**Density of states near the Fermi level and formation energy for a set of crystals of space group I4/mmm that contain tungsten**

VASP 6.6.1 calculations with r2SCAN gave the density of states near the Fermi level and formation energy of the 17 crystals of space group I4/mmm that contain tungsten in the table. The mean atomic mass is not a calculated result but follows from the formula.

```
crystal    DOS within 0.2 eV of the Fermi level (states/eV per atom)  mean atomic mass (u)  formation energy (eV/atom)
Hf2WC3                                                           0.3                 96.14                      -0.716
NbW8                                                             0.4                173.74                      -0.031
Ta8W                                                             1.1                181.27                      -0.017
Sr2WO4                                                           0.3                 60.44                      -2.705
Ni8W                                                             1.2                 72.60                      -0.014
WMo2                                                             0.5                125.25                      -0.004
TiTa2W2C5                                                        0.4                 83.75                      -0.448
W3Si4                                                            0.2                 94.84                      -0.264
Ba2CuWO6                                                         0.2                 61.80                      -2.497
Pd2W                                                             0.7                132.23                       0.123
WGe2                                                             0.2                109.70                       0.122
WSi2                                                             0.1                 80.00                      -0.304
W2Ge3                                                            0.5                117.11                       0.306
W3As4                                                            0.5                121.60                       0.221
WMo8                                                             0.5                105.72                      -0.002
V4W3                                                             1.0                107.90                      -0.059
TaW2N3                                                           0.5                 98.44                      -0.346
```

- Crystals with a higher formation energy tend to have a higher mean atomic mass.
- An exception: Ni8W has a higher formation energy than TaW2N3 (-0.014 eV/atom against -0.346 eV/atom), yet its mean atomic mass is lower (72.60 u against 98.44 u).
- A further exception is WGe2 compared with NbW8. The formation energy of WGe2 (0.122 eV/atom) is higher than that of NbW8 (-0.031 eV/atom), but its mean atomic mass (109.70 u) is lower than that of NbW8 (173.74 u).
- The formation energy ranges from -2.705 eV/atom for Sr2WO4 to 0.306 eV/atom for W2Ge3.